Calculated lattice parameter a and lattice thermal conductivity at 300 K for crystals of space group Pmm2

The values in the table are computed ones: the lattice parameter a and lattice thermal conductivity at 300 K of 8 crystals of space group Pmm2, from PET-OMat-S runs in UPET.

```json
[
  {"crystal": "Al3BAsP3", "a (Å)": 3.727, "lattice thermal conductivity at 300 K (W/(m K))": 22.56},
  {"crystal": "Al3GaAsP3", "a (Å)": 3.933, "lattice thermal conductivity at 300 K (W/(m K))": 38.30},
  {"crystal": "Al3InAsP3", "a (Å)": 4.008, "lattice thermal conductivity at 300 K (W/(m K))": 27.47},
  {"crystal": "Ga2In2AsP3", "a (Å)": 4.076, "lattice thermal conductivity at 300 K (W/(m K))": 23.04},
  {"crystal": "Ga6Sb5P", "a (Å)": 4.315, "lattice thermal conductivity at 300 K (W/(m K))": 11.67},
  {"crystal": "Al6Sb5P", "a (Å)": 4.318, "lattice thermal conductivity at 300 K (W/(m K))": 19.33},
  {"crystal": "Ga2In2Sb3As", "a (Å)": 4.456, "lattice thermal conductivity at 300 K (W/(m K))": 8.53},
  {"crystal": "Ga2In2Bi3As", "a (Å)": 4.569, "lattice thermal conductivity at 300 K (W/(m K))": 2.87}
]
```

There is a tendency in the table: a higher lattice thermal conductivity at 300 K mostly comes with a smaller lattice parameter a. An example that breaks the trend is Al3InAsP3, which has a higher lattice thermal conductivity at 300 K than Al3BAsP3 (27.47 W/(m K) and 22.56 W/(m K)) but a lattice parameter a that is larger (4.008 Å and 3.727 Å). Sorted from the highest lattice thermal conductivity at 300 K to the lowest lattice thermal conductivity at 300 K, the list starts with Al3GaAsP3 at 38.30 W/(m K) and ends with Ga2In2Bi3As at 2.87 W/(m K).